Crystals of space group P2/m and their calculated maximum atomic spin moments

The following table covers 9 crystals of space group P2/m. Their maximum atomic spin moments are not measured values but results of WC calculations that I carried out with FLEUR. I took the structures from an earlier relaxation with PBEsol. The mean atomic mass follows directly from the formula and does not depend on the calculations.

| crystal | mean atomic mass (u) | max. spin moment of an atom (μB) |
|---|---|---|
| MnNi2Pt3 | 126 | 3.3 |
| FeNi2Pt | 92 | 3.0 |
| FeNi2Pt3 | 126 | 2.9 |
| Fe3Co2Ni | 57 | 2.7 |
| MnFe2Ni3 | 57 | 2.4 |
| Co4CuPdPt2 | 99 | 1.8 |
| La2Fe3Ru3Si4 | 72 | 1.3 |
| Al2CoNi | 43 | 0.6 |
| MnCrB8 | 19 | 0.5 |

Of the crystals in the table, MnNi2Pt3 has the largest maximum atomic spin moment (3.3 μB) and MnCrB8 the smallest (0.5 μB). As a tendency, the maximum atomic spin moment and the mean atomic mass rise together: the crystals whose maximum atomic spin moment is larger are mostly those whose mean atomic mass is higher.

Compared with Co4CuPdPt2, Fe3Co2Ni has a larger maximum atomic spin moment, 2.7 μB against 1.8 μB. Its mean atomic mass, however, is lower: 57 u for Fe3Co2Ni and 99 u for Co4CuPdPt2. Averaged over the 6 crystals that contain nickel, the maximum atomic spin moment is 2.5 μB. For the rest of the table, the mean is 1.2 μB.